## Crystals that contain mercury compared by longitudinal speed of sound, bulk modulus and minimum optical phonon frequency

We calculate the longitudinal speed of sound, bulk modulus and minimum optical phonon frequency of 8 crystals that contain mercury. We use PBE and run the calculations in the unnamed plane-wave code. The table below shows the results. Mean atomic mass is a property of the formula. It is not an output of the calculations.

```
crystal            longitudinal speed of sound (km/s)  mean atomic mass (u)  bulk modulus (GPa)  min. optical phonon at Γ (cm⁻¹)
ZnHg2Te3 (C2)                                    2.01                 141.6               15.68                            22.03
CdHg2Te2Se (P3m1)                                2.83                 141.3               36.92                            19.91
Hg3TeS2 (I-4m2)                                  2.87                 132.2               43.57                            16.20
AgHgPd2 (C2/m)                                   3.58                 130.3              118.03                            80.49
CdHg3SeS3 (Amm2)                                 3.22                 111.2               48.61                            22.06
CuHgTeS (P-4m2)                                  3.13                 105.9               52.00                            15.55
Zn2CdHgS4 (P3m1)                                 4.14                  71.5               58.10                            29.31
Ca2CdHgS4 (P3m1)                                 3.84                  65.2               43.29                            17.69
```

Crystals with a higher longitudinal speed of sound mostly have a higher bulk modulus as well. An exception is Ca2CdHgS4 against CuHgTeS: Ca2CdHgS4 has the higher longitudinal speed of sound of the two (3.84 km/s against 3.13 km/s), yet its bulk modulus of 43.29 GPa is lower than that of CuHgTeS (52.00 GPa). The mean bulk modulus is 37.04 GPa for the 4 crystals that contain tellurium and 67.01 GPa for all others.